# Computed densities of states near the Fermi level of some crystals of space group P-6m2

The table collects calculated densities of states near the Fermi level for 8 crystals of space group P-6m2. The method was r2SCAN, and the program VASP. The calculations use structures that had previously been relaxed with PBE+D3(BJ). The mean atomic mass follows from the formula of each crystal and is not among the calculated results.

\begin{tabular}{lrr}
\hline
crystal & mean atomic mass (u) & DOS within 0.2 eV of the Fermi level (states/eV per atom) \\
\hline
TaNbTe2Se2 & 114.50 & 0.98 \\
TaWSe4 & 113.45 & 0.41 \\
HfReSe2S2 & 97.79 & 0.39 \\
ReWS4 & 83.05 & 0.58 \\
TaWO4 & 71.46 & 0.49 \\
ZnSnN2 & 53.03 & 0.23 \\
ZnGeN2 & 41.51 & 0.35 \\
ZnSiN2 & 30.37 & 0.25 \\
\hline
\end{tabular}

No crystal in the table exceeds TaNbTe2Se2 in density of states near the Fermi level, which reaches 0.98 states/eV per atom there, and none falls below ZnSnN2, at 0.23 states/eV per atom. There is a tendency for density of states near the Fermi level and mean atomic mass to go together: a higher density of states near the Fermi level generally comes with a higher mean atomic mass. Not every pair fits, however. For ReWS4 and TaWSe4 the density of states near the Fermi level is 0.58 states/eV per atom and 0.41 states/eV per atom, and the mean atomic mass is 83.05 u and 113.45 u, so the higher density of states near the Fermi level here goes with the lower mean atomic mass. Dividing the table into the 3 crystals that contain zinc and those that do not gives mean density of states near the Fermi level values of 0.28 states/eV per atom and 0.57 states/eV per atom respectively. The series ZnSiN2 0.25 states/eV per atom, ZnGeN2 0.35 states/eV per atom, ZnSnN2 0.23 states/eV per atom differs in a single element, taken from further down the same group each time, yet the density of states near the Fermi level does not follow a steady trend along it.